### Results for crystals that contain oxygen: mean nearest-neighbour distance and density

Using VASP at the TPSS level, we calculated the mean nearest-neighbour distance and density of 8 crystals that contain oxygen. The results are tabulated below. The calculations do not produce the mean atomic mass, which is determined by the formula of each crystal.

| crystal | structure | mean nearest-neighbour distance (Å) | density (g/cm³) | mean atomic mass (u) |
|---|---|---|---|---|
| PbTiO3 | cubic perovskite | 2.1331 | 8.2 | 60.61 |
| PbZrO3 | cubic perovskite | 2.2540 | 8.0 | 69.28 |
| Sr3Hf2SnO9 | P4/mmm | 2.2226 | 7.0 | 58.84 |
| InAgO2 | R-3m | 2.1203 | 7.0 | 63.67 |
| Cu2O3 | Pn-3m | 2.0241 | 5.7 | 35.02 |
| Sr2TiSnO6 | P4/mmm | 2.1474 | 5.6 | 43.78 |
| AlGaCu2O4 | P-3m1 | 1.8970 | 5.6 | 35.97 |
| TiSO5 | Pnma | 1.5704 | 2.7 | 22.85 |

As a rule, though not in every case, the mean atomic mass is higher where the density is higher. For Cu2O3 and Sr2TiSnO6 the pattern is reversed: Cu2O3 has the higher density (5.7 g/cm³ vs 5.6 g/cm³) but the lower mean atomic mass (35.02 u vs 43.78 u). The density ranges from 2.7 g/cm³ for TiSO5 to 8.2 g/cm³ for PbTiO3.

Whether each of these crystals can be made is not something this type of calculation can establish, and some exist only on paper.